Data for films that contain copper: calculated work function and mean nearest-neighbour distance

The table below lists the work function and mean nearest-neighbour distance of 10 films that contain copper. All values were calculated with PBE in Quantum ESPRESSO.

| crystal | crystal structure | film | work function (eV) | mean nearest-neighbour distance (Å) |
|---|---|---|---|---|
| LaCuAg(11-20) | P-6m2 | 6.9 Å | 3.4 | 2.7858 |
| Cu4PbSb(001) | – | 12 Å, Pb at the surface | 3.9 | 2.6206 |
| Fe2CuAuP2(001) | – | 8 Å, P at the surface | 4.3 | 2.6961 |
| CuAuSn(001) | I4/mmm | 6.5 Å | 4.4 | 2.7424 |
| CuAuSb(100) | – | 8 Å, Au at the surface | 4.5 | 2.6599 |
| MnAlCoCu(110) | P4mm | 8.3 Å | 4.6 | 2.4737 |
| GaCu3(0001) | P6_3/mmc | 6.4 Å | 4.7 | 2.6140 |
| AlCu3(100) | Pmmn | 8.5 Å | 4.8 | 2.5769 |
| CuPd(0001) | – | 8 Å, Pd at the surface | 5.2 | 2.5234 |
| NiCu3Pt(001) | – | 13 Å, Pt at the surface | 5.3 | 2.5090 |

As a rule, crystals with a larger work function have a smaller mean nearest-neighbour distance, though the tendency is not strict. Compare CuAuSn(001) with Cu4PbSb(001): the work function of CuAuSn(001) is larger (4.4 eV against 3.9 eV), while its mean nearest-neighbour distance is larger (2.7424 Å against 2.6206 Å). This runs against the tendency.